**Films that contain oxygen: density of states near the Fermi level and work function**

For this exercise we computed the density of states near the Fermi level and work function of 8 films that contain oxygen with PBEsol, using GPAW, and collected the results in the following table. Before these calculations, all structures were relaxed with a different method, r2SCAN.

| crystal | crystal structure | film | DOS within 0.2 eV of the Fermi level (states/eV per atom) | work function (eV) |
|---|---|---|---|---|
| Ti6NO2(11-20) | P-31m | 7.7 Å | 1.33 | 3.4 |
| Ti2NbWO8(001) | Immm | 10.2 Å | 0.66 | 4.4 |
| ScWO4(010) | Cmmm | 10.4 Å | 0.49 | 4.4 |
| AlWO4(010) | P2_1/c | 6.8 Å | 0.39 | 4.7 |
| Ag2O(11-20) | CdI2 type | 6.2 Å | 0.76 | 5.0 |
| VO2(110) | P4_2/mnm | 6.4 Å | 0.41 | 5.4 |
| IrO2(101) | rutile | 10.3 Å | 0.55 | 5.4 |
| RuO2(110) | rutile | 9.5 Å | 0.71 | 5.5 |

As for the density of states near the Fermi level, the two ends of the range are marked by Ti6NO2(11-20) with 1.33 states/eV per atom and by AlWO4(010) with 0.39 states/eV per atom. Knowing the density of states near the Fermi level of a crystal here tells you little about its work function, since the two show no clear connection.